The table lists the electron affinity, surface energy, mean nearest-neighbour distance and band gap of 14 films with (100) faces, calculated with PBE in CP2K 2026.2.

| crystal | crystal structure | film | electron affinity (eV) | surface energy (J/m²) | mean nearest-neighbour distance (Å) | band gap (eV) |
|---|---|---|---|---|---|---|
| SiGeO4(100) | P-42_1m | 4.4 Å | 4.3 | 0.3 | 1.683 | 3.732 |
| GaInSbAs(100) | Pmm2 | 10.9 Å | 4.0 | 0.3 | 2.624 | 0.407 |
| LaTaO4(100) | I-4m2 | 8.0 Å | 2.3 | 0.4 | 1.996 | 3.451 |
| TaSi2BiO8(100) | I-4m2 | 6.9 Å | 3.9 | 0.4 | 1.731 | 2.940 |
| SrAgSeF(100) | P4/nmm | 4.2 Å | 3.5 | 0.5 | 2.548 | 1.105 |
| SrBrF(100) | P4/nmm | 6.3 Å | 1.9 | 0.5 | 2.707 | 3.846 |
| SiO2(100) | P4_12_12 | 7.5 Å | 2.0 | 0.6 | 1.628 | 6.172 |
| CaTa2O6(100) | P4_2/mnm | 4.9 Å | 4.2 | 0.7 | 1.907 | 3.555 |
| HfTiO4(100) | I-4m2 | 5.8 Å | 4.2 | 0.7 | 1.898 | 2.567 |
| ZrHfO4(100) | Cmmm | 6.8 Å | 3.4 | 0.8 | 1.989 | 4.034 |
| HfO2(100) | I4_1/amd | 4.0 Å | 2.8 | 1.0 | 1.963 | 4.312 |
| TiO2(100) | Pbcn | 4.5 Å | 4.8 | 1.0 | 1.793 | 3.066 |
| GeSnO4(100) | Cmmm | 9.7 Å | 7.5 | 1.0 | 1.939 | 0.323 |
| SnO2(100) | rutile | 14.5 Å | 7.3 | 1.1 | 2.085 | 0.822 |

For most crystals in the table, a larger electron affinity corresponds to a smaller band gap. This does not hold for SiGeO4(100) and SrAgSeF(100): SiGeO4(100) has the larger electron affinity of the two, 4.3 eV compared with 3.5 eV, while its band gap of 3.732 eV is larger than the 1.105 eV of SrAgSeF(100). TiO2(100) and GaInSbAs(100) form another exception. Although TiO2(100) has a larger electron affinity than GaInSbAs(100) (4.8 eV and 4.0 eV), the band gap of TiO2(100) (3.066 eV) is larger than that of GaInSbAs(100) (0.407 eV). The electron affinity ranges from 1.9 eV for SrBrF(100) to 7.5 eV for GeSnO4(100).